Crystals of space group C2/m that contain nitrogen: volume per atom, bulk modulus and Young's modulus

The following table gives calculated volume per atom, bulk modulus and Young's modulus for 7 crystals of space group C2/m that contain nitrogen. The calculations used PET-MAD-S 1.6 and were carried out with UPET 0.3.1. Mean atomic masses are included for reference. They follow from the formula of each crystal.

```
crystal      volume per atom (Å³)  bulk modulus (GPa)  mean atomic mass (u)  Young's modulus (GPa)
Hf6Al2CN                   16.909               130.1                   115                  221.7
Sb2AsNF                    21.123                22.7                    70                   33.6
HfTi2CN2                   10.546               241.4                    52                  394.5
YSc4AlIn2N8                11.742               195.4                    40                  300.8
Sc2Al3InN6                 10.181               219.1                    31                  397.2
ScAl4InN6                   9.531               236.2                    29                  400.1
Sc4AlN5                    10.700               205.7                    28                  389.4
```

Of the crystals listed, ScAl4InN6 has the highest Young's modulus (400.1 GPa) and Sb2AsNF the lowest (33.6 GPa). Read from the top, the order by the volume per atom is that by the Young's modulus read from the bottom, for every crystal. Separating the 4 crystals that contain scandium from the others gives mean values of the Young's modulus of 371.9 GPa and 216.6 GPa, respectively.